The following table contains calculated Debye temperature and mean nearest-neighbour distance for 16 crystals of space group P4/mmm. The calculations used PBEsol as implemented in VASP.

```
crystal,elastic Debye temperature (K),mean nearest-neighbour distance (Å)
Sc2AlBN4,950.3,1.97
Zr2CO,634.3,2.30
Ba2ZrSnO6,514.3,2.24
TaAl3Ni2,467.1,2.53
AlRh2Ir,442.7,2.63
CoPdSi4,430.9,2.34
SrPdO2,415.4,2.17
PdIr,379.5,2.72
CuRh,351.3,2.60
FePbO2,345.6,2.38
HfTaGe2,295.7,2.63
CsLiF2,240.1,2.73
K2HBr,214.3,3.15
Rb2NaAuO,176.5,2.73
Cs2HF,162.8,3.03
CsPbBrCl2,147.6,3.07
```

The mean nearest-neighbour distance is largest for K2HBr, at 3.15 Å, and smallest for Sc2AlBN4, at 1.97 Å. A higher Debye temperature tends to accompany a smaller mean nearest-neighbour distance, though not in every case. Although AlRh2Ir has a higher Debye temperature than FePbO2 (442.7 K and 345.6 K), its mean nearest-neighbour distance of 2.63 Å is larger than the 2.38 Å of FePbO2.